I ran SevenNet-l3i5 calculations in SevenNet for 19 crystals of space group Pmma and collected their formation energy and mean nearest-neighbour distance in the table below.

```
crystal     formation energy (eV/atom)  mean nearest-neighbour distance (Å)
LuYAl2O6                       −3.3024                                 1.97
KLaZr2O6                       −3.1625                                 2.20
LaHfNO2                        −2.7543                                 2.17
LaTiNO2                        −2.6886                                 2.09
LaZrNO2                        −2.5871                                 2.17
Sr2SiGeO6                      −2.4374                                 2.02
ZnCdSnO4                       −1.4150                                 2.06
HfRuSi2                        −0.5493                                 2.54
HfNiSi2                        −0.5452                                 2.43
TaNbC2                         −0.4895                                 2.25
Li2BiSbTe4                     −0.4091                                 2.97
CaScAl4                        −0.3913                                 2.88
WMoN2                          −0.3317                                 2.19
PtW                            −0.2667                                 2.75
Co2CuGe2                       −0.2221                                 2.42
CuAuSn2                        −0.0843                                 2.73
MnCoTe2                        −0.0245                                 2.58
Si3Sn                           0.1094                                 2.44
LiW                             0.6248                                 2.58
```

As a rule in this table, a higher formation energy goes together with a larger mean nearest-neighbour distance. One pair that does not fit is Si3Sn (formation energy 0.1094 eV/atom, mean nearest-neighbour distance 2.44 Å) and Li2BiSbTe4 (formation energy −0.4091 eV/atom, mean nearest-neighbour distance 2.97 Å). The formation energy of Si3Sn is higher, and still its mean nearest-neighbour distance is smaller. Mean formation energy: −2.6210 eV/atom for the 7 crystals that contain oxygen, −0.2150 eV/atom for the others. Going down the group in the series LaTiNO2 −2.6886 eV/atom, LaZrNO2 −2.5871 eV/atom, LaHfNO2 −2.7543 eV/atom, the formation energy neither rises nor falls all the way.